This table gives the density, density of states near the Fermi level, maximum zone-centre phonon frequency without LO shift and minimum optical phonon frequency of 8 crystals of space group P-6m2. The values are results of calculations with optB88-vdW in CP2K.

```
crystal   density (g/cm³)  DOS within 0.2 eV of the Fermi level (states/eV per atom)  max. phonon at Γ, no LO shift (cm⁻¹)  min. optical phonon at Γ (cm⁻¹)
InPbAsI2             4.99                                                       0.13                                 237.9                          -107.47
ZrWTe2S2             7.01                                                       0.60                                 389.7                            21.80
TaReS4               7.30                                                       0.71                                 392.3                            28.72
ReWSe2S2             8.39                                                       0.45                                 411.6                            21.43
NbMoN2               8.39                                                       0.47                                 563.1                           173.43
HfTiN2               9.95                                                       0.28                                 659.7                           178.58
HfMoN2              11.56                                                       0.65                                 511.1                            81.88
Ta2CN               14.40                                                       0.52                                 662.5                           123.52
```

Among these crystals, the density of states near the Fermi level of TaReS4 is highest, namely 0.71 states/eV per atom. That of InPbAsI2 is lowest, namely 0.13 states/eV per atom. In this table, the density of states near the Fermi level and the density show no clear relation. The 3 crystals that contain sulfur have a mean density of states near the Fermi level of 0.59 states/eV per atom. For the others, the mean is 0.41 states/eV per atom.

In the table, a negative phonon frequency stands for an imaginary frequency. An imaginary frequency means that the structure is not stable in this form.